Results: work function and density of states near the Fermi level of films that contain tungsten

In the table, 13 films that contain tungsten are listed together with their work function and density of states near the Fermi level, obtained from AM05 calculations performed in SIESTA. These calculations start from structures relaxed with a different method, PBEsol.

| crystal | crystal structure | film | work function (eV) | DOS within 0.2 eV of the Fermi level (states/eV per atom) |
|---|---|---|---|---|
| CoNiW2(110) | Pmmm | 4.3 Å | 4.454 | 1.23 |
| Ta2WMo2(100) | C2/m | 6.5 Å | 3.557 | 1.16 |
| WMoSi4(100) | C2/m | 3.9 Å | 4.335 | 1.14 |
| TiCuRuW(110) | P4mm | 8.8 Å | 4.316 | 0.86 |
| Nb2W3(110) | C2/m | 12.8 Å | 3.850 | 0.66 |
| W2C(001) | Pbcn | 7.8 Å | 3.443 | 0.62 |
| Ag2W3(010) | Fmmm | 6.7 Å | 4.470 | 0.60 |
| ZrWC2(11-20) | P-6m2 | 9.1 Å | 2.910 | 0.59 |
| Ta2WSi6(001) | C222 | 13.1 Å | 3.872 | 0.59 |
| W4Mo(0001) | R-3m | 13.6 Å | 3.789 | 0.56 |
| WP2(100) | C2/m | 14.8 Å | 4.566 | 0.40 |
| WSi2(001) | I4/mmm | 15.6 Å | 4.416 | 0.35 |
| AlWN2(11-20) | P3m1 | 7.4 Å | 3.483 | 0.18 |

When the density of states near the Fermi level is compared with the work function across the table, no systematic trend emerges. A mean density of states near the Fermi level of 0.95 states/eV per atom is obtained for the 3 crystals that contain molybdenum, compared with 0.61 states/eV per atom for the others.